# Crystals of space group Cmmm compared by densities of states near the Fermi level

For 10 crystals of space group Cmmm, the densities of states near the Fermi level were calculated with LAK, using VASP. The results are collected in the table that follows. The crystal structures used here had previously been relaxed with r2SCAN. The mean atomic mass is included for reference. It depends only on the formula and not on any calculation.

```
crystal     DOS within 0.2 eV of the Fermi level (states/eV per atom)  mean atomic mass (u)
Al4CuRu                                                         0.288                 45.42
LiTa2AgS6                                                       0.112                 66.91
HfMoS4                                                          0.800                 67.11
Ta5Mo                                                           1.011                166.78
Al4CuAgPt2                                                      0.232                 83.69
Al4CuPt2Ir                                                      0.344                 94.23
RhIrO4                                                          0.510                 59.85
Al4CoCuPt2                                                      0.375                 77.57
AlAg                                                            0.232                 67.43
Al4CuPt                                                         0.307                 61.09
```

In this table, the density of states near the Fermi level and the mean atomic mass show no clear relation to each other. Averaged over the 3 crystals that contain silver, the density of states near the Fermi level is 0.192 states/eV per atom. For the remainder, the average is 0.519 states/eV per atom. The spread in density of states near the Fermi level is bounded by LiTa2AgS6, at 0.112 states/eV per atom, and Ta5Mo, at 1.011 states/eV per atom.